### Point defects in crystals that contain titanium and their maximum gap near the Fermi level and maximum atomic spin moment

This table collects calculated maximum gap near the Fermi level and maximum atomic spin moment for 11 point defects in crystals that contain titanium, obtained with r2SCAN+rVV10 as implemented in the unnamed code. All calculations use structures relaxed beforehand with r2SCAN.

```
crystal,crystal structure,defect,max. gap near the Fermi level (eV),max. spin moment of an atom (μB)
PbTiO3,P4mm,"Re-doped, cell of 40 atoms",0.798,1.482
Ti2Pt2SiGe,P-4m2,"Cu-doped, cell of 24 atoms",0.965,0.143
Ba2TiPbO6,P4mm,"Ba vacancy, cell of 29 atoms",1.065,0.619
CaTiGeO5,C2/c,"P-doped, cell of 32 atoms",1.200,0.380
MgTi2O5,Cmcm,"Cu-doped, cell of 48 atoms",1.260,0.696
HfTiO4,Pmc2_1,"Hf vacancy, cell of 23 atoms",1.686,0.756
ZrTiO4,C2/m,"V-doped, cell of 36 atoms",2.059,0.707
Sr3Ti2O7,I4/mmm,"In-doped, cell of 48 atoms",2.307,0.113
ZrTiPb2O6,P4mm,"Al-doped, cell of 30 atoms",2.887,0.268
ThTi2O6,C2/c,"Mn-doped, cell of 36 atoms",2.902,2.469
ZrTi3O8,Pm,"Ti interstitial, cell of 25 atoms",2.991,0.679
```

In this set of crystals, the maximum atomic spin moment does not follow the maximum gap near the Fermi level in any clear way. With almost equal maximum gap near the Fermi level, 2.887 eV for Al-doped ZrTiPb2O6 and 2.902 eV for Mn-doped ThTi2O6, the two differ clearly in maximum atomic spin moment: 0.268 μB against 2.469 μB. At 2.469 μB, the maximum atomic spin moment of Mn-doped ThTi2O6 is the largest in the table, while In-doped Sr3Ti2O7 has the smallest, 0.113 μB.